### Values of density and mean nearest-neighbour distance for crystals of space group Pmmm that contain silicon

The 6 crystals of space group Pmmm that contain silicon below are listed with their density and mean nearest-neighbour distance, computed by PW91 in SIESTA. Unlike the other columns, the mean atomic mass requires no calculation beyond the formula.

```
crystal  density (g/cm³)  mean atomic mass (u)  mean nearest-neighbour distance (Å)
Zr2SiGe             6.18                 70.79                               2.7539
Hf2SiGe            10.22                114.42                               2.7299
Ta2SiGe            11.59                115.65                               2.6315
TiTaSi2             7.67                 71.25                               2.6043
V2SiGe              6.05                 50.65                               2.5162
Si3GeO8             4.61                 23.74                               1.8054
```

Extremes of density: maximum 11.59 g/cm³ (Ta2SiGe), minimum 4.61 g/cm³ (Si3GeO8). Ordered by density, the crystals fall in exactly the same sequence as when ordered by mean atomic mass.